Calculated mean nearest-neighbour distance, density and formation energy for crystals that contain bismuth

Using PET-OMAD-S in UPET, we calculated the mean nearest-neighbour distance, density and formation energy of 15 crystals that contain bismuth, which the table below summarizes.

| crystal | mean nearest-neighbour distance (Å) | density (g/cm³) | formation energy (eV/atom) |
|---|---|---|---|
| Rb5Sr2Bi3 (I4/mmm) | 3.6599 | 4.418 | −0.53 |
| PbBi (rock salt) | 3.1992 | 10.553 | 0.08 |
| La2GaBiBr3 (P4/mmm) | 2.9738 | 5.825 | −1.06 |
| BiSb3 (R3m) | 2.9656 | 7.686 | 0.00 |
| Cs2AgBiCl6 (Fm-3m) | 2.8750 | 4.341 | −1.39 |
| TaNbBi2 (Cm) | 2.8432 | 12.816 | 0.36 |
| Ga2InBi3 (P3m1) | 2.7682 | 7.229 | 0.07 |
| Li3BiTe4 (I-42m) | 2.7030 | 4.864 | −0.43 |
| CuAgPdBi (P3m1) | 2.6952 | 10.985 | 0.21 |
| ZnBi (Pbca) | 2.6837 | 8.686 | 0.13 |
| WBiAs (Pmn2_1) | 2.6199 | 11.976 | 0.40 |
| AlInBiAs (Pmm2) | 2.6078 | 5.934 | −0.06 |
| Al3BiAs2 (I-4m2) | 2.5217 | 4.757 | −0.21 |
| GaBiS3 (R3c) | 2.4474 | 5.696 | −0.43 |
| BBiAsP (R3m) | 2.1659 | 6.361 | 0.29 |

WBiAs has the highest formation energy in the table, and Cs2AgBiCl6 has the lowest formation energy. Where the formation energy is higher, the density is usually higher too. The trend does not hold for Al3BiAs2 and La2GaBiBr3. Although the formation energy of Al3BiAs2 is higher (−0.21 eV/atom compared with −1.06 eV/atom), its density is lower, at 4.757 g/cm³ against 5.825 g/cm³.